Bulk modulus, elastic constant C33 and Debye temperature of crystals that contain hafnium

The table gives calculated values for 12 crystals that contain hafnium. It shows the bulk modulus, elastic constant C33 and Debye temperature. We used PBE in CP2K for all of them.

```
crystal    structure  bulk modulus (GPa)  C33 (GPa)  elastic Debye temperature (K)
HfN        NiAs type                 263     562.31                          517.1
ZrHfN2         P-6m2                 253     528.87                          552.0
HfSiC2         P-4m2                 173     286.17                          366.1
HfRu2Ge       P4/mmm                 201     361.75                          320.2
HfCu2HgS4      I-42m                  66      83.62                          199.0
HfB2          P6/mmm                 251     455.50                          714.7
HfO2          rutile                 217     480.62                          483.1
Mg2HfGeO6         R3                 147     223.46                          543.0
Hf2SN2      P6_3/mmc                 171     273.28                          383.7
HfSiO4      I4_1/amd                 219     471.62                          593.4
Hf2PC          P-3m1                 181     333.40                          374.5
HfGeN2        P4/mmm                 189     360.82                          428.3
```

The elastic constant C33 is highest for HfN, at 562.31 GPa. It is lowest for HfCu2HgS4, at 83.62 GPa. Crystals with a higher bulk modulus mostly have a higher elastic constant C33 as well. This is a trend, not a strict rule. The trend does not hold for HfB2 and HfO2. HfB2 has a bulk modulus of 251 GPa and HfO2 one of 217 GPa. Still, the elastic constant C33 of HfB2 is lower: 455.50 GPa against 480.62 GPa.